**Results for crystals of four elements: density and Poisson's ratio**

The table lists density and Poisson's ratio for 11 crystals of four elements, all calculated with MACE-MPA-0 in MACE.

| crystal | density (g/cm³) | Poisson's ratio |
|---|---|---|
| K6TaNbSe16 (C2) | 3.88 | 0.317 |
| ScAl2InSe6 (R3) | 4.95 | 0.325 |
| CoNi2AuGe4 (Pm) | 9.29 | 0.334 |
| YCu2PS2 (I4/mmm) | 4.13 | 0.374 |
| TaAlSiC (R3m) | 7.76 | 0.399 |
| ZrHf4PC4 (R3m) | 10.81 | 0.242 |
| ScGa2BiO6 (R3) | 6.86 | 0.312 |
| Ba3SrCu4O8 (Cm) | 5.56 | 0.307 |
| NaHfCu3Se4 (P-43m) | 5.39 | 0.365 |
| Ba2TaSnO6 (R-3m) | 7.23 | 0.226 |
| Ta5NbCN2 (P1) | 13.91 | 0.332 |

Across these crystals, the density showed no clear dependence on the Poisson's ratio. A mean density of 10.83 g/cm³ was found for the 3 crystals that contain carbon, and of 5.91 g/cm³ for the others. Although CoNi2AuGe4 and Ta5NbCN2 were close in Poisson's ratio (0.334, 0.332), their density was not: 9.29 g/cm³ for CoNi2AuGe4, 13.91 g/cm³ for Ta5NbCN2.